For 7 crystals of space group Cm, the minimum direct gap and density listed here come from calculations with LDA, carried out in CP2K 2026.2.

| crystal | minimum direct gap (eV) | density (g/cm³) |
|---|---|---|
| Mg5CdO6 | 1.8 | 3.676 |
| SiGe | 1.0 | 4.058 |
| Al3Ga5As8 | 0.8 | 4.799 |
| MgZn2CdTe4 | 1.2 | 5.350 |
| Zn5Ge3O8 | 0.6 | 5.770 |
| Zn5HgTe6 | 1.0 | 6.317 |
| Ga5InN6 | 1.3 | 6.395 |

No consistent relation between the density and the minimum direct gap emerges from these values. Among the 3 entries that contain zinc, the mean density is 5.812 g/cm³, while for the others it is 4.732 g/cm³. The highest density in the table belongs to Ga5InN6, at 6.395 g/cm³, while Mg5CdO6 sits at the other end with 3.676 g/cm³.